The table collects the calculated density and estimated Vickers hardness of 11 crystals that contain phosphorus, obtained with PET-OMat-S as implemented in UPET.

| crystal | density (g/cm³) | estimated Vickers hardness (GPa) |
|---|---|---|
| In6SbAsP4 (Pm) | 4.9 | 4 |
| GaInBP3 (Imm2) | 4.2 | 7 |
| Al2Ga2Sb2AsP (Pm) | 4.3 | 5 |
| Al6Sb5P (Pm) | 3.9 | 4 |
| Ga5SbAs2P2 (I-4m2) | 4.8 | 6 |
| Al7As6P (R3m) | 3.4 | 6 |
| GaIn2As2P (P3m1) | 5.0 | 4 |
| GaBP2 (R3m) | 3.7 | 11 |
| AlIn7P8 (P-42m) | 4.4 | 5 |
| In8As5P3 (Amm2) | 5.1 | 4 |
| In8SbAs2P5 (R3m) | 4.9 | 4 |

In most cases, the estimated Vickers hardness is lower where the density is higher. One deviation is seen for Ga5SbAs2P2 compared with Al6Sb5P: the density is higher for Ga5SbAs2P2 (4.8 g/cm³) than for Al6Sb5P (3.9 g/cm³), whereas the estimated Vickers hardness of Ga5SbAs2P2 (6 GPa) is higher than that of Al6Sb5P (4 GPa).